# Table of mean nearest-neighbour distance, work function and density of states near the Fermi level for films with (10-10) faces

Using VASP, the mean nearest-neighbour distance, work function and density of states near the Fermi level of the 12 films with (10-10) faces collected in this table were computed with r2SCAN.

\begin{tabular}{lrrrrr}
\hline
crystal & crystal structure & film & mean nearest-neighbour distance (Å) & work function (eV) & DOS within 0.2 eV of the Fermi level (states/eV per atom) \\
\hline
NiSe(10-10) & NiAs type & 12.7 Å & 2.452 & 5.2 & 0.610 \\
Pt2Si(10-10) & P-62m & 16.9 Å & 2.411 & 5.1 & 0.217 \\
IrRu(10-10) & P-3m1 & 9.4 Å & 2.618 & 5.1 & 1.286 \\
TaW6(10-10) & R-3 & 10.3 Å & 2.666 & 4.6 & 0.632 \\
RhPb(10-10) & P6/mmm & 13.1 Å & 2.735 & 4.0 & 0.583 \\
HfNi2Sb(10-10) & P6\_3/mmc & 7.2 Å & 2.425 & 3.9 & 0.531 \\
TiMoC2(10-10) & R-3m & 3.5 Å & 2.033 & 3.8 & 0.552 \\
Ta2C(10-10) & CdI2 type & 13.4 Å & 2.162 & 3.7 & 0.559 \\
NbN(10-10) & NiAs type & 7.7 Å & 2.157 & 3.6 & 0.427 \\
YGaPt(10-10) & P-62m & 12.6 Å & 2.727 & 3.3 & 0.634 \\
YMgTl(10-10) & P-62m & 6.5 Å & 2.957 & 3.2 & 1.078 \\
YOs2(10-10) & P6\_3/mmc & 13.6 Å & 2.685 & 3.1 & 1.096 \\
\hline
\end{tabular}

No clear relation between the mean nearest-neighbour distance and the work function is apparent in this table. The crystals NiSe(10-10) and HfNi2Sb(10-10) have almost the same mean nearest-neighbour distance, 2.452 Å and 2.425 Å, but clearly different values of work function, 5.2 eV and 3.9 eV.